For 9 crystals of three elements, the table gives the densities of states near the Fermi level. The values come from calculations with AM05, carried out in SIESTA. The calculations start from structures relaxed with another method, r2SCAN. The mean atomic mass is not a result of the calculations. It follows directly from the formula.

| crystal | structure | mean atomic mass (u) | DOS within 0.2 eV of the Fermi level (states/eV per atom) |
|---|---|---|---|
| LiPd2Sn | Heusler | 84.6 | 0.4 |
| TiAl6W | Cmmm | 49.2 | 0.2 |
| Ti3Nb2Ru5 | P2/m | 83.5 | 0.7 |
| ZrReSi | P-62m | 101.8 | 0.3 |
| TiNbAl6 | Cmmm | 37.8 | 0.3 |
| V2GaC | P6_3/mmc | 45.9 | 0.6 |
| Nb2CS | P6_3/mmc | 57.5 | 0.4 |
| ZrRuSi | P-62m | 73.5 | 0.5 |
| ZrHfN | Cmmm | 94.6 | 0.5 |

Of all crystals in the table, Ti3Nb2Ru5 has the highest density of states near the Fermi level, at 0.7 states/eV per atom. The lowest density of states near the Fermi level belongs to TiAl6W, at 0.2 states/eV per atom. The mean atomic mass does not follow the density of states near the Fermi level in any evident way.